### Calculated elastic constant C44 and transverse speed of sound of crystals of space group I-4

The table lists the elastic constant C44 and transverse speed of sound of 17 crystals of space group I-4, calculated with SevenNet-l3i5 in SevenNet.

| crystal | C44 (GPa) | transverse speed of sound (km/s) |
|---|---|---|
| Si4GeC5 | 179 | 5.80 |
| Si4SnC5 | 176 | 5.40 |
| Si4PbC5 | 152 | 4.54 |
| Zr2SiGeO8 | 66 | 3.88 |
| MgCdPb2N4 | 48 | 2.08 |
| YNbGe2O8 | 44 | 3.36 |
| MgZnSiGeP4 | 38 | 3.06 |
| LiSiBS4 | 35 | 3.34 |
| MgBeSi2As4 | 33 | 2.57 |
| ZnCu2GeSe4 | 28 | 1.97 |
| AlGaCdTe4 | 21 | 1.67 |
| InAg2BS4 | 20 | 1.86 |
| ZnGaInTe4 | 19 | 1.67 |
| AlTlCdTe4 | 15 | 1.42 |
| ScSbO4 | 12 | 2.07 |
| Sn9C | 11 | 1.27 |
| Sc2CdTe4 | 10 | 1.33 |

Range of the elastic constant C44: from 10 GPa for Sc2CdTe4 to 179 GPa for Si4GeC5. In most cases, the transverse speed of sound is higher where the elastic constant C44 is higher. Compare AlGaCdTe4 and ScSbO4: elastic constant C44 21 GPa against 12 GPa, transverse speed of sound 1.67 km/s against 2.07 km/s. Despite the higher elastic constant C44, AlGaCdTe4 has the lower transverse speed of sound. Likewise, MgCdPb2N4 has a higher elastic constant C44 than LiSiBS4 (48 GPa, 35 GPa), and still its transverse speed of sound of 2.08 km/s is lower than the 3.34 km/s found for LiSiBS4. Si4GeC5 179 GPa, Si4SnC5 176 GPa, Si4PbC5 152 GPa: one element replaced down the group, the elastic constant C44 down at each step.